## Crystals with the fluorite structure: volume per atom and density

The table below gives volume per atom and density for 10 crystals with the fluorite structure, all calculated with PBEsol using VASP.

```
crystal  volume per atom (Å³)  density (g/cm³)
SrCl2                    27.6             3.18
GeSn2                    26.9             6.38
SnSe2                    25.7             5.95
SnS2                     21.7             4.66
PtSe2                    19.9             9.83
SnO2                     11.0             7.60
CdH2                     10.5             6.01
HfO2                     10.5            11.06
MgH2                      8.8             1.67
LiO2                      7.8             2.75
```

Knowing the density of a crystal here tells you little about its volume per atom. The density follows from two numbers: the mean atomic mass and the volume per atom. Dividing the first (in u) by the second (in Å³) and multiplying by 1.6605 gives g/cm³.